Each row of the table is one of 13 crystals with the Heusler structure. The columns hold density and volume per atom. These were obtained from calculations with SevenNet-0 in SevenNet.

| crystal | density (g/cm³) | volume per atom (Å³) |
|---|---|---|
| LiNi2Si | 5.968 | 10.602 |
| MnCo2Si | 7.475 | 11.156 |
| VCo2Si | 7.165 | 11.408 |
| VGaNi2 | 8.102 | 12.198 |
| VMn2Al | 6.328 | 12.320 |
| LiRh2As | 9.111 | 13.108 |
| CdFeCo2 | 8.997 | 13.203 |
| MnNi2Sb | 8.830 | 13.826 |
| TiNi2Sb | 8.329 | 14.306 |
| Ir2SiGe | 14.036 | 14.348 |
| FePt2Ir | 18.105 | 14.634 |
| HfNi2Sb | 11.223 | 15.448 |
| ZrNi2Sb | 8.704 | 15.757 |

Of all crystals in the table, ZrNi2Sb has the largest volume per atom, with 15.757 Å³. LiNi2Si has the smallest, with 10.602 Å³. In this table, a higher density tends to go with a larger volume per atom. The tendency has exceptions.

LiRh2As and TiNi2Sb are an example of an exception. Although the density of LiRh2As is higher, at 9.111 g/cm³ against 8.329 g/cm³, its volume per atom is smaller, at 13.108 Å³ against 14.306 Å³. Another exception is Ir2SiGe compared with ZrNi2Sb. Ir2SiGe has the higher density, at 14.036 g/cm³ against 8.704 g/cm³. Its volume per atom is nonetheless smaller, at 14.348 Å³ against 15.757 Å³. Density is the mean atomic mass divided by the volume per atom. With mass in u and volume in Å³, multiplying the quotient by 1.6605 gives g/cm³. The series TiNi2Sb 14.306 Å³, ZrNi2Sb 15.757 Å³, HfNi2Sb 15.448 Å³ replaces one element by the next one down its group. The volume per atom does not change in one direction along it.